For 12 crystals of space group Fm-3m that contain oxygen, the band gap, lattice parameter a and effective electron mass shown below come from calculations with PBEsol, run in VASP.

```
crystal,band gap (eV),a (Å),electron mass (mₑ)
NaScTi2O6,1.2,7.61,0.536
Sr2TaGaO6,3.9,7.89,1.045
Sr2ZnWO6,2.8,7.94,1.603
Sr2VInO6,1.7,7.95,2.076
K2TaNbO6,1.8,7.98,0.383
La2YAlO6,2.9,7.99,0.625
ScPb2SbO6,2.7,8.08,0.288
YTaGe2O6,1.3,8.23,0.278
BaSrZr2O6,3.2,8.33,0.480
ZrSn2PbO6,1.7,8.34,0.256
LaTaSn2O6,1.2,8.56,0.256
Na6AgAuO2,0.7,9.14,0.197
```

Where the effective electron mass is larger, the lattice parameter a is mostly smaller. The tendency has exceptions, among them Sr2VInO6 and NaScTi2O6. Although the effective electron mass of Sr2VInO6 is larger, at 2.076 mₑ against 0.536 mₑ, its lattice parameter a is larger: 7.95 Å against 7.61 Å. Na6AgAuO2 tops the list for lattice parameter a with 9.14 Å, while NaScTi2O6 comes last with 7.61 Å.